## Films with (11-20) faces that contain oxygen, with calculated minimum direct gap and electron affinity

This entry recorded the minimum direct gap and electron affinity of 9 films with (11-20) faces that contain oxygen. All values were calculated at the LDA level with VASP.

```
crystal,crystal structure,film,minimum direct gap (eV),electron affinity (eV)
Li2NbBiO6(11-20),R-3,10.3 Å,1.1,6.4
ScInO3(11-20),R-3,10.7 Å,2.4,4.5
MgGeO3(11-20),R-3,4.9 Å,2.8,4.5
ScInCdO4(11-20),R3m,3.4 Å,2.0,4.3
LiGaO2(11-20),R-3m,7.2 Å,2.5,3.6
MgSiO3(11-20),R-3,9.4 Å,3.7,3.3
ScAlO3(11-20),R3c,10.1 Å,3.9,3.1
LiTaO3(11-20),R3c,5.1 Å,3.9,2.7
LuScO3(11-20),P3m1,5.1 Å,2.8,1.9
```

The crystals with the larger minimum direct gap generally had the smaller electron affinity. Compared with LuScO3(11-20), ScAlO3(11-20) had a larger minimum direct gap, 3.9 eV against 2.8 eV, but a larger electron affinity, 3.1 eV against 1.9 eV, contrary to the tendency.